For 8 crystals of space group I4mm, we calculated band gaps with HSE06, using the unnamed plane-wave code. The results are given in the following table. Before these calculations, all structures were relaxed with r2SCAN. Only the mean atomic mass is not a calculated quantity here. It is fixed by the formula.

```
crystal         band gap (eV)  mean atomic mass (u)
Cu2AuPdSn2                0.0                 111.3
BaSrCa2Sb2O               1.3                  80.7
BaTa2Al2Pb3O12            2.8                  68.3
MnAlRe                    0.0                  89.4
BaGa3Cu                   0.0                  82.0
HfWO5                     3.0                  63.2
BaPb3O4                   2.8                 102.9
WSnO5                     3.8                  54.6
```

If the table is split into the 5 crystals that contain oxygen and the remainder, the mean band gap is 2.7 eV in the first group and 0.0 eV in the second. When the crystals are compared pairwise, the one with the larger band gap mostly has the lower mean atomic mass. Against this trend, BaPb3O4 has a larger band gap than BaGa3Cu (2.8 eV versus 0.0 eV), and still the mean atomic mass of BaPb3O4 is higher: 102.9 u against 82.0 u.